Here 9 copper-doped crystals are listed with maximum gap near the Fermi level, change in volume per atom and distance to the site's neighbours. These values were calculated in VASP 6.6.1 with PBEsol.

```
crystal   crystal structure                                                              defect  max. gap near the Fermi level (eV)  change in volume (%)  mean distance to neighbours (Å)
BaNiO3               P6_3mc                                          Cu-doped, cell of 30 atoms                                 0.5                 0.383                           1.9319
ZnCdTe2                 R3m  Cu-doped, −3% biaxial strain in the (0001) plane, cell of 28 atoms                                 0.7                -0.145                           2.5400
MgCdO2                P-4m2                                          Cu-doped, cell of 32 atoms                                 0.2                -0.466                           1.9794
SrZn2P2               P-3m1                                          Cu-doped, cell of 30 atoms                                 0.6                -0.892                           2.4082
ZnCd2Te3              I-4m2                                          Cu-doped, cell of 30 atoms                                 0.7                -1.078                           2.5714
KCl               rock salt                                          Cu-doped, cell of 32 atoms                                 2.2                -1.772                           2.8552
MnF2               P4_2/mnm                                          Cu-doped, cell of 24 atoms                                 1.8                -2.177                           2.1031
MgSc2Se4           I4_1/amd                                          Cu-doped, cell of 28 atoms                                 0.7                -2.235                           2.4150
Zn2CdS3                P3m1                                          Cu-doped, cell of 36 atoms                                 1.3                -2.242                           2.2532
```

Of the crystals in the table, Cu-doped KCl has the largest maximum gap near the Fermi level, at 2.2 eV. The smallest maximum gap near the Fermi level belongs to Cu-doped MgCdO2, at 0.2 eV. In most pairs of crystals, the one with the larger maximum gap near the Fermi level has the smaller change in volume per atom. The tendency fails for Cu-doped ZnCdTe2 and Cu-doped SrZn2P2. The maximum gap near the Fermi level is 0.7 eV for Cu-doped ZnCdTe2 and 0.6 eV for Cu-doped SrZn2P2. The change in volume per atom is -0.145 % for Cu-doped ZnCdTe2 and -0.892 % for Cu-doped SrZn2P2, so that of Cu-doped ZnCdTe2 is larger. The tendency also fails for Cu-doped KCl and Cu-doped MgSc2Se4. Cu-doped KCl has the larger maximum gap near the Fermi level, with 2.2 eV compared with 0.7 eV. Its change in volume per atom of -1.772 % is nonetheless larger than the value of -2.235 % for Cu-doped MgSc2Se4.